### Results for films with (010) faces: work function and surface energy

Below are 9 films with (010) faces with their work function and surface energy, each calculated with PBE using SIESTA 5.4.2.

```
crystal,crystal structure,film,work function (eV),surface energy (J/m²)
FeNiB2(010),Amm2,7.3 Å,4.44,3.085
TaVP2(010),Imm2,4.9 Å,4.49,2.802
NiCu2Pt(010),C2/m,5.3 Å,4.43,2.264
TiAl4Cu(010),Amm2,7.9 Å,3.90,1.599
Zr2HfN3(010),Pmmn,6.9 Å,2.02,1.473
NiPdGe2(010),P2_1/m,3.6 Å,4.53,1.089
La6MgIn(010),Cm,7.5 Å,1.98,0.907
Ga(010),Cmce,15.6 Å,4.37,0.862
CrAs(010),Pnma,3.6 Å,5.04,0.779
```

The work function ranges from 1.98 eV for La6MgIn(010) to 5.04 eV for CrAs(010). In these crystals, the surface energy does not follow the work function in any clear way.